Table of crystals of four elements with their density and volume per atom

For 11 crystals of four elements, the table gives density and volume per atom. Everything in it was computed with MACE-MPA-0 in MACE 0.3.16. The mean atomic mass is taken from the formula, not from any of the calculations.

```
crystal     structure  mean atomic mass (u)  density (g/cm³)  volume per atom (Å³)
Zr2V3C2N3        I4mm                    40              6.3                  10.7
ZrHf2TiO8       P-42m                    52              7.8                  11.0
Nd2TiZnO6      P4/mmm                    50              6.8                  12.2
Mg2HfTiO6         R3m                    37              4.7                  13.1
ScMn2CuS4      P4/mmm                    43              4.4                  16.4
Zr2HfVS8        P-4m2                    56              4.7                  19.7
BaNi2SbAs        I4mm                    90              6.8                  22.0
Al2Ga2As3P         Pm                    56              4.1                  22.9
LiLa2NiSb4      P-4m2                   104              6.8                  25.4
AlIn3AsP3        Amm2                    67              4.4                  25.6
Y2SbTe2S        P-3m1                    98              5.9                  27.7
```

As a rule, a higher mean atomic mass goes along with a larger volume per atom in this table, though it doesn't hold for every pair. ZrHf2TiO8 and Mg2HfTiO6 go against it. The mean atomic mass of ZrHf2TiO8 is higher than that of Mg2HfTiO6 (52 u and 37 u), but the volume per atom of ZrHf2TiO8 is smaller: 11.0 Å³ compared with 13.1 Å³.